## Results for point defects in crystals that contain lanthanum: change in volume per atom and distance to the site's neighbours

The table below lists change in volume per atom and distance to the site's neighbours for 13 point defects in crystals that contain lanthanum. All values were calculated at the PET-OMat-S level with UPET 0.3.1.

\begin{tabular}{lrrrr}
\hline
crystal & crystal structure & defect & change in volume (\%) & mean distance to neighbours (Å) \\
\hline
LaAs & rock salt & 6.25\% Ca & -0.3 & 3.113 \\
LaAu & Cmcm & Zr-doped, cell of 24 atoms & -2.4 & 3.018 \\
La3ScGe3 & P-6m2 & Zr-doped, cell of 28 atoms & 0.4 & 2.720 \\
LaNi2 & cubic Laves & Pt-doped, cell of 24 atoms & 1.6 & 2.664 \\
LaCu5 & P6/mmm & 10\% Au & 3.4 & 2.661 \\
LaYTa2O8 & C2 & Sr-doped, cell of 48 atoms & 2.1 & 2.572 \\
LaMn2Si2 & I4/mmm & 10\% Sb, −1.5\% biaxial strain in the (001) plane & 2.1 & 2.531 \\
LaCuTeO & P4/nmm & As-doped, cell of 32 atoms & -1.6 & 2.444 \\
KLaO2 & R-3m & 25\% Zr & -5.0 & 2.179 \\
La2ScAlO6 & R-3 & Zn-doped, cell of 40 atoms & 2.0 & 2.072 \\
LaScO3 & Pnma & 25\% Ti & -1.8 & 2.063 \\
Ba2LaTaO6 & R-3 & 8.33\% N & 0.9 & 2.041 \\
LaC2 & I4/mmm & N-doped, cell of 24 atoms & -0.9 & 1.279 \\
\hline
\end{tabular}

No clear dependence of the distance to the site's neighbours on the change in volume per atom can be read from the table. The distance to the site's neighbours ranges from 1.279 Å for N-doped LaC2 to 3.113 Å for LaAs with 6.25% Ca.